Calculated surface energy, work function and band gap of films with (010) faces that contain phosphorus

In this section I turn to 7 films with (010) faces that contain phosphorus. Their surface energy, work function and band gap, as listed below, come from calculations with r2SCAN that I carried out in GPAW.

| crystal | crystal structure | film | surface energy (J/m²) | work function (eV) | band gap (eV) |
|---|---|---|---|---|---|
| TaNbP2(010) | Imm2 | 8.4 Å | 2.888 | 4.8 | 0.00 |
| TaNbAsP(010) | Imm2 | 10.2 Å | 2.652 | 4.7 | 0.00 |
| TaNb3As2P2(010) | Cm | 8.4 Å | 2.616 | 4.6 | 0.00 |
| TiMoP2(010) | Imm2 | 9.8 Å | 2.554 | 4.7 | 0.00 |
| Nb2As3P(010) | Cm | 10.0 Å | 1.696 | 4.5 | 0.00 |
| MoP2(010) | Cmc2_1 | 11.1 Å | 1.360 | 4.9 | 0.00 |
| ZnP2(010) | Pna2_1 | 10.2 Å | 1.270 | 4.8 | 0.00 |

I have looked for a pattern linking surface energy and work function in these data and found none that is clear.